The table below lists the density of states near the Fermi level and change in volume per atom of 19 point defects in crystals that contain nitrogen, calculated with r2SCAN in VASP.

| crystal | crystal structure | defect | DOS within 0.4 eV of the Fermi level (states/eV per atom) | change in volume (%) |
|---|---|---|---|---|
| MoN | P6_3mc | Li-doped, cell of 32 atoms | 0.40 | -0.97 |
| HfN | rock salt | 6.25% Li | 0.28 | -0.90 |
| Zr3HfN4 | Cmmm | Ti-doped, cell of 32 atoms | 0.33 | -0.86 |
| Zr2HfN3 | P-3m1 | 8.33% Nb | 0.31 | -0.59 |
| Ti8Al4CN3 | P-3m1 | 25% Ga | 0.42 | -0.35 |
| ZrTiN | Pmn2_1 | O-doped, cell of 24 atoms | 0.49 | -0.25 |
| Ti2N | P4_2/mnm | O-doped, cell of 24 atoms | 0.47 | -0.08 |
| HfMoN2 | P-6m2 | Zr-doped, cell of 36 atoms | 0.26 | 0.25 |
| TiMo3CN3 | P3m1 | 16.7% W | 0.48 | 0.30 |
| W4Mo3N7 | P-6m2 | 16.7% Nb | 0.51 | 0.45 |
| VN | NiAs type | 12.5% O | 0.28 | 0.46 |
| Hf2Ti2AlN3 | P6_3/mmc | 25% Zr | 0.27 | 0.62 |
| Ta3Cr3W2N4 | P4mm | 25% C | 0.35 | 0.80 |
| Hf4CN3 | Pm-3m | Sn-doped, cell of 32 atoms | 0.28 | 2.12 |
| Ti3CN2 | P-3m1 | 16.7% Hf | 0.35 | 3.84 |
| Ti2AlN | P6_3/mmc | Bi-doped, cell of 32 atoms | 0.44 | 3.97 |
| TiVCN | R3m | 25% Sn | 0.47 | 4.26 |
| ScN | I4/mmm | 25% Sr, +1.6% biaxial strain in the (001) plane | 0.26 | 7.22 |
| Nb4Al2CN | P-3m1 | 25% Sb | 0.47 | 10.29 |

The change in volume per atom does not follow the density of states near the Fermi level in any clear way here. Averaged over the 6 crystals that contain hafnium, the density of states near the Fermi level comes to 0.29 states/eV per atom. The other crystals average 0.41 states/eV per atom.